Crystals that contain nickel: calculated densities of states near the Fermi level

We calculated the densities of states near the Fermi level for 18 crystals that contain nickel and collected the results in the table below. The method was PBEsol, and the program was Quantum ESPRESSO 7.5. Note for beginners: the mean atomic mass was obtained from the chemical formula alone, not from the calculations.

```json
[
  {"crystal": "Hf2Ni", "structure": "antifluorite", "DOS within 0.2 eV of the Fermi level (states/eV per atom)": 1.54, "mean atomic mass (u)": 139},
  {"crystal": "NiReBi", "structure": "half-Heusler", "DOS within 0.2 eV of the Fermi level (states/eV per atom)": 1.25, "mean atomic mass (u)": 151},
  {"crystal": "AlCo2Ni", "structure": "I4/mmm", "DOS within 0.2 eV of the Fermi level (states/eV per atom)": 1.13, "mean atomic mass (u)": 51},
  {"crystal": "TiZn2Ni", "structure": "P4/mmm", "DOS within 0.2 eV of the Fermi level (states/eV per atom)": 0.86, "mean atomic mass (u)": 59},
  {"crystal": "HfCoNiSi2", "structure": "I-4m2", "DOS within 0.2 eV of the Fermi level (states/eV per atom)": 0.74, "mean atomic mass (u)": 70},
  {"crystal": "GaNiO3", "structure": "R-3", "DOS within 0.2 eV of the Fermi level (states/eV per atom)": 0.72, "mean atomic mass (u)": 35},
  {"crystal": "Ni3NCl3", "structure": "Pm-3m", "DOS within 0.2 eV of the Fermi level (states/eV per atom)": 0.68, "mean atomic mass (u)": 42},
  {"crystal": "YFeNiSi2", "structure": "I-4m2", "DOS within 0.2 eV of the Fermi level (states/eV per atom)": 0.60, "mean atomic mass (u)": 52},
  {"crystal": "Ni4SiGe", "structure": "P-6m2", "DOS within 0.2 eV of the Fermi level (states/eV per atom)": 0.57, "mean atomic mass (u)": 56},
  {"crystal": "NiCu3", "structure": "P4/mmm", "DOS within 0.2 eV of the Fermi level (states/eV per atom)": 0.56, "mean atomic mass (u)": 62},
  {"crystal": "Co2NiMo2Si4", "structure": "P3m1", "DOS within 0.2 eV of the Fermi level (states/eV per atom)": 0.49, "mean atomic mass (u)": 53},
  {"crystal": "Ga3Ni5", "structure": "Cmmm", "DOS within 0.2 eV of the Fermi level (states/eV per atom)": 0.47, "mean atomic mass (u)": 63},
  {"crystal": "CoNiRuGe6", "structure": "P3m1", "DOS within 0.2 eV of the Fermi level (states/eV per atom)": 0.46, "mean atomic mass (u)": 73},
  {"crystal": "Mg3Ni3P4", "structure": "P-43m", "DOS within 0.2 eV of the Fermi level (states/eV per atom)": 0.38, "mean atomic mass (u)": 37},
  {"crystal": "Al2Ni", "structure": "P-62m", "DOS within 0.2 eV of the Fermi level (states/eV per atom)": 0.37, "mean atomic mass (u)": 38},
  {"crystal": "In3Ni2Au2Sn3", "structure": "P3m1", "DOS within 0.2 eV of the Fermi level (states/eV per atom)": 0.33, "mean atomic mass (u)": 121},
  {"crystal": "NiPdSiGe", "structure": "Pmm2", "DOS within 0.2 eV of the Fermi level (states/eV per atom)": 0.30, "mean atomic mass (u)": 66},
  {"crystal": "NiMoP2", "structure": "P6_3/mmc", "DOS within 0.2 eV of the Fermi level (states/eV per atom)": 0.28, "mean atomic mass (u)": 54}
]
```

Of all the crystals, Hf2Ni had the highest density of states near the Fermi level (1.54 states/eV per atom), while NiMoP2 had the lowest (0.28 states/eV per atom). Sorting the crystals by mean atomic mass did not put the density of states near the Fermi level in any clear order. AlCo2Ni and YFeNiSi2 had nearly the same mean atomic mass (51 u and 52 u), but their density of states near the Fermi level differed clearly: 1.13 states/eV per atom against 0.60 states/eV per atom.